The table lists the surface energy and work function of 10 films with (100) faces, calculated with r2SCAN in the unnamed code.

```
crystal        crystal structure    film  surface energy (J/m²)  work function (eV)
ZrTiSi2(100)              P2_1/m  15.4 Å                  1.855                3.48
Nb8In(100)                I4/mmm   9.8 Å                  2.597                3.87
Ag8Au(100)                I4/mmm  12.9 Å                  1.072                4.13
YNi2Si2(100)              I4/mmm   7.9 Å                  1.927                4.21
Ti2Si3Ge(100)                 C2   6.4 Å                  1.838                4.27
AuSn2(100)                  Pbca  10.4 Å                  0.626                4.37
FeSe2(100)                  Pnnm  11.8 Å                  1.729                4.66
NiGe(100)                   Pnma   8.0 Å                  1.954                4.77
AuSnAs(100)                   C2  10.0 Å                  0.507                4.98
AlCu3Pt4(100)             I4/mmm   7.9 Å                  2.002                5.03
```

No clear trend connects surface energy with work function in this table. The 3 crystals that contain gold have a mean surface energy of 0.735 J/m², the others one of 1.986 J/m².